**Calculated ionisation energy and minimum direct gap for films with (10-10) faces**

Each row is one of 6 films with (10-10) faces. The columns give the ionisation energy and minimum direct gap. These are calculated values, obtained with PBE+D3 in VASP. Before these calculations, all structures had been relaxed with PBEsol.

| crystal | crystal structure | film | ionisation energy (eV) | minimum direct gap (eV) |
|---|---|---|---|---|
| Li3N(10-10) | P6/mmm | 12.5 Å | 2.793 | 1.2 |
| CuH(10-10) | wurtzite | 12.2 Å | 4.327 | 1.1 |
| SnC(10-10) | wurtzite | 15.4 Å, H-capped | 4.441 | 1.5 |
| SiC(10-10) | P6_3mc | 5.3 Å, H-capped | 5.106 | 3.2 |
| AlN(10-10) | wurtzite | 10.8 Å | 5.652 | 2.7 |
| ZnS(10-10) | wurtzite | 16.4 Å | 5.944 | 2.3 |

Crystals with a higher ionisation energy mostly have a larger minimum direct gap as well. There are exceptions. The trend does not hold for ZnS(10-10) and SiC(10-10). Ionisation energy: 5.944 eV for ZnS(10-10), 5.106 eV for SiC(10-10). Minimum direct gap: 2.3 eV for ZnS(10-10), 3.2 eV for SiC(10-10). So ZnS(10-10) has the higher ionisation energy, but its minimum direct gap is smaller. SiC(10-10) has the largest minimum direct gap in the table, 3.2 eV. CuH(10-10) has the smallest minimum direct gap, 1.1 eV.